# A comparison of net spin moments per atom in crystals of space group Cmmm

Using VASP with SCAN, the net spin moments per atom were calculated for 12 crystals of space group Cmmm, and the results are collected in the table below. For the relaxation of the crystal structures, PBEsol was used, a different method from the one behind these values. It should be said that the mean atomic mass is taken from the formula and not from the calculations.

```
crystal,mean atomic mass (u),net moment per atom (μB)
Fe2Co3Pt,80.59,1.956
MnFe2Co,56.39,1.850
Fe2GeO,50.08,1.421
Co2NiPt,92.91,1.222
Mn2Ni9Pt,69.43,1.184
Fe2Ni9Pt,69.58,1.080
NbFeO4,35.46,0.833
NbFeSe2O2,56.45,0.730
Mn2AlB2,31.70,0.177
VSnS4,49.65,0.177
NbRuO4,43.00,0.175
Al5CoNi4,42.86,0.092
```

When the crystals are compared, those with a higher mean atomic mass usually also show a larger net spin moment per atom, though there may be exceptions. Fe2Ni9Pt departs from this tendency: its mean atomic mass is higher than that of MnFe2Co (69.58 u against 56.39 u), yet its net spin moment per atom is smaller (1.080 μB against 1.850 μB). The same kind of deviation appears for VSnS4 and NbFeO4. The mean atomic mass of VSnS4 is higher (49.65 u against 35.46 u), while its net spin moment per atom, 0.177 μB, is smaller than the value of 0.833 μB for NbFeO4. Taking only the 6 crystals that contain iron, the mean net spin moment per atom comes out as 1.312 μB, compared with 0.504 μB for the remaining ones. The net spin moment per atom of Fe2GeO is 1.421 μB and that of VSnS4 is 0.177 μB, a clear difference, even though their mean atomic mass is nearly the same (50.08 u and 49.65 u).